We calculated the surface energy and mean nearest-neighbour distance of 9 films with (100) faces that contain carbon with PET-OMAD-S. The runs were done in UPET. The table below collects the results.

| crystal | crystal structure | film | surface energy (J/m²) | mean nearest-neighbour distance (Å) |
|---|---|---|---|---|
| Zr3Ta2C5(100) | R-3m | 8.4 Å | 4.33 | 2.134 |
| Ta5NbC6(100) | C2/m | 4.7 Å | 3.60 | 2.165 |
| Si3GeC2(100) | Imm2 | 9.4 Å | 1.58 | 1.950 |
| HfTa4C5(100) | C2/m | 9.1 Å | 3.89 | 2.111 |
| ZrZnAgC2(100) | I-4m2 | 6.1 Å | 0.90 | 1.983 |
| Si4GeC(100) | Imm2 | 3.6 Å | 1.01 | 2.056 |
| Zr5CN4(100) | C2/m | 9.3 Å | 2.87 | 2.164 |
| CsCSN(100) | Pnma | 4.1 Å | 0.08 | 1.752 |
| Hf3CN2(100) | C2/m | 4.9 Å | 3.69 | 2.208 |

In most cases, the crystals with a larger mean nearest-neighbour distance also have a higher surface energy. The trend does not hold for Ta5NbC6(100) and Zr3Ta2C5(100). Ta5NbC6(100) has a mean nearest-neighbour distance of 2.165 Å, which is larger than the 2.134 Å of Zr3Ta2C5(100). Its surface energy of 3.60 J/m² is still lower than the 4.33 J/m² of Zr3Ta2C5(100).